## Gap between filled and empty levels and defect formation energy calculated for point defects in crystals that contain zirconium

All values of gap between filled and empty levels and defect formation energy in this table come from PBE+D3(BJ) calculations performed with VASP 6.6.1 on 9 point defects in crystals that contain zirconium.

```
crystal,crystal structure,defect,gap between filled and empty levels (eV),defect formation energy (eV)
ZrHfSe4,P-3m1,"Zr interstitial, cell of 25 atoms",0.000,-1.679
ZrHf2Se6,R-3,"Zr interstitial, cell of 37 atoms",0.000,-1.482
ZrHf3Se8,P-3m1,"Se vacancy (site 2 of 4), cell of 35 atoms",0.000,3.631
ZrTiS4,P-3m1,"Zr interstitial, +1% biaxial strain in the (0001) plane, cell of 25 atoms",0.000,-3.036
ZrSnSe2S2,Pm,"Li interstitial, cell of 25 atoms",0.000,-2.536
ZrHf3S8,P-3m1,"H interstitial, cell of 37 atoms",0.000,0.762
Zr2Hf2Se7S,Pm,"Zr-on-Hf antisite (next to 1 S and 5 Se), cell of 24 atoms",0.155,0.004
Zr2SeS3,P3m1,"Se-on-S antisite (site 1 of 3), cell of 24 atoms",0.351,0.532
Zr2TiSnN4Cl4,Fmm2,"Zr interstitial, cell of 37 atoms",0.629,-1.513
```

At the upper end of the range of defect formation energy lies the Se vacancy in ZrHf3Se8 with 3.631 eV, and at the lower end the Zr interstitial in ZrTiS4 with -3.036 eV. Here the defect formation energy and the gap between filled and empty levels appear to be largely unrelated. A mean defect formation energy of 0.247 eV is found for the 5 entries that contain hafnium, while the remaining entries give -1.638 eV. The defects are neutral, and their energies refer to atoms exchanged with the pure elements.